Scope: 7 crystals that contain zinc. Quantities: minimum direct gaps. Method: PBE, run in FLEUR MaX-R8.1. The crystal structures were relaxed beforehand with a different method, LDA. Mean atomic mass is derived from the formula, not from the calculations.

| crystal | mean atomic mass (u) | minimum direct gap (eV) |
|---|---|---|
| ZnS (zinc blende) | 48.7 | 2.36 |
| Mg2Zn3O5 (Cm) | 32.5 | 1.70 |
| Mg3ZnO4 (Pm-3m) | 25.3 | 3.79 |
| ZnO (P4_2/mnm) | 40.7 | 0.86 |
| ZnS (wurtzite) | 48.7 | 2.42 |
| MgZnO2 (R-3m) | 30.4 | 3.24 |
| ZnCdHgS3 (Imm2) | 79.1 | 0.77 |

The mean atomic mass and the minimum direct gap tend to move in opposite directions. Where the mean atomic mass is higher, the minimum direct gap is mostly smaller. Compare ZnS (wurtzite) and Mg2Zn3O5. The mean atomic mass is 48.7 u for ZnS (wurtzite) and 32.5 u for Mg2Zn3O5, and the minimum direct gap is 2.42 eV for ZnS (wurtzite) and 1.70 eV for Mg2Zn3O5. The crystal with the higher mean atomic mass thus has the larger minimum direct gap, against the tendency. The extremes of minimum direct gap are 3.79 eV for Mg3ZnO4 and 0.77 eV for ZnCdHgS3.